## Computed elastic constant C11, mean nearest-neighbour distance and formation energy for crystals of two elements

The table below gives the elastic constant C11, mean nearest-neighbour distance and formation energy of 14 crystals of two elements, all calculated with PET-OMat-S in UPET.

```
crystal	structure	C11 (GPa)	mean nearest-neighbour distance (Å)	formation energy (eV/atom)
PdRu3	Cu3Au type	419.1	2.71	0.251
Co2W	cubic Laves	380.0	2.47	0.018
Co3Cu	P-3m1	283.9	2.46	0.035
LuPt5	P6/mmm	271.3	2.74	-0.650
Cr2Al	I4/mmm	220.9	2.49	-0.128
Mn3Ni	Cu3Au type	220.6	2.52	-0.055
LaP	rock salt	154.9	3.03	-1.592
Pd3P	I-4	147.4	2.42	-0.455
TiZn	CsCl type	136.9	2.72	-0.198
MnAu	CsCl type	112.8	2.78	-0.046
LiAg2	CdI2 type	98.0	2.77	-0.128
NaH	rock salt	47.7	2.42	-0.217
Zn2Ge	antifluorite	39.5	2.62	0.079
Ga12Mo	Im-3	30.1	2.79	-0.025
```

Comparing elastic constant C11 with formation energy across these crystals, I find no recognisable pattern. The formation energy is highest for PdRu3, at 0.251 eV/atom, and lowest for LaP, at -1.592 eV/atom.